Computed minimum direct gaps for crystals of space group P3m1

The table below lists the minimum direct gaps of 7 crystals of space group P3m1, which I calculated with r2SCAN+D3(BJ) in VASP 6.6.1. Before these calculations, I relaxed all structures with PBEsol. The column with the mean atomic mass is determined by the formula of each crystal rather than by the calculations.

```
crystal     minimum direct gap (eV)  mean atomic mass (u)
Cd5HgSe4S2                     0.59                    95
In3AsP2                        0.68                    80
AlInAsP                        1.75                    62
Ga3AsP2                        1.72                    58
MgZn3S4                        2.97                    44
Al3AsP2                        2.90                    36
Al2CS                          2.71                    25
```

MgZn3S4 has the largest minimum direct gap in the table, at 2.97 eV, while the smallest minimum direct gap, 0.59 eV, belongs to Cd5HgSe4S2. The mean atomic mass and the minimum direct gap mostly move in opposite directions in this table: a higher mean atomic mass usually goes with a smaller minimum direct gap. The tendency does not hold for MgZn3S4 and Al2CS. The mean atomic mass of MgZn3S4 is higher (44 u, against 25 u for Al2CS). Its minimum direct gap is larger (2.97 eV, against 2.71 eV). Of the crystals in the table, 3 contain aluminium. Their mean minimum direct gap is 2.45 eV, while that of the others is 1.49 eV.